### A table of maximum atomic spin moment and gap between filled and empty levels for point defects in crystals that contain bismuth

Using CP2K 2026.2 with PBEsol, the maximum atomic spin moment and gap between filled and empty levels of 6 point defects in crystals that contain bismuth were calculated, and they are listed in the following table. Before these calculations, the structures were relaxed with a different method, r2SCAN.

```
crystal       crystal structure                                             defect  max. spin moment of an atom (μB)  gap between filled and empty levels (eV)
Ga2BiSe4                 P4/nnc                       Bi vacancy, cell of 27 atoms                             0.163                                     0.000
InBiO3                      R3c                         Ti-doped, cell of 40 atoms                             0.925                                     0.052
BiFeO3                      R3c                         Ga-doped, cell of 40 atoms                             3.954                                     1.020
BiVO4                    I4_1/a        middle pair of Cl dopants, cell of 24 atoms                             1.043                                     0.504
SrBi2O6                   P-31m                         Ti-doped, cell of 27 atoms                             0.160                                     0.000
Ba2BiSbCl2O4               Amm2  Bi-on-Ba antisite (site 2 of 2), cell of 30 atoms                             0.692                                     0.185
```

The maximum atomic spin moment ranges from 0.160 μB for Ti-doped SrBi2O6 to 3.954 μB for Ga-doped BiFeO3. As a tendency, the gap between filled and empty levels increases with the maximum atomic spin moment, so crystals with a larger maximum atomic spin moment mostly show a larger gap between filled and empty levels. Ti-doped InBiO3 and the Bi-on-Ba antisite in Ba2BiSbCl2O4 break the pattern. The maximum atomic spin moment is 0.925 μB for Ti-doped InBiO3 and 0.692 μB for the Bi-on-Ba antisite in Ba2BiSbCl2O4, yet the gap between filled and empty levels of Ti-doped InBiO3, 0.052 eV, is smaller than the 0.185 eV of the Bi-on-Ba antisite in Ba2BiSbCl2O4.